**Current results on gap between filled and empty levels and maximum atomic spin moment for point defects in crystals that contain sulfur**

This report covers 7 point defects in crystals that contain sulfur. For each of them I calculated the gap between filled and empty levels and maximum atomic spin moment with PBEsol in GPAW, and the table gives the values.

| crystal | crystal structure | defect | gap between filled and empty levels (eV) | max. spin moment of an atom (μB) |
|---|---|---|---|---|
| Fe2S3O12 | R-3 | Al-doped, cell of 34 atoms | 1.0 | 4.0 |
| Fe2TeSO8F2 | C2 | O vacancy (site 3 of 4), cell of 27 atoms | 0.6 | 3.9 |
| ZnS | P4_2/mnm | H interstitial, cell of 33 atoms | 0.3 | 0.2 |
| CrCuS2 | R3m | S-on-Cu antisite, +3% biaxial strain in the (0001) plane, cell of 28 atoms | 0.2 | 2.7 |
| GeSnSeS3 | P1 | Cl-doped, cell of 36 atoms | 0.2 | 0.2 |
| Sb2S3 | – | Sb vacancy (3-fold site), sheet, cell of 29 atoms | 0.1 | 0.1 |
| BaS | rock salt | P-doped, cell of 32 atoms | 0.0 | 0.2 |

Among these results, P-doped BaS has the smallest gap between filled and empty levels (0.0 eV) and Al-doped Fe2S3O12 the largest gap between filled and empty levels (1.0 eV). On the whole, a larger gap between filled and empty levels is mostly found in the crystals whose maximum atomic spin moment is larger. The trend does not hold for the S-on-Cu antisite in CrCuS2 and the H interstitial in ZnS. Although the maximum atomic spin moment of the S-on-Cu antisite in CrCuS2 is larger (2.7 μB compared with 0.2 μB), its gap between filled and empty levels of 0.2 eV is smaller than the 0.3 eV of the H interstitial in ZnS.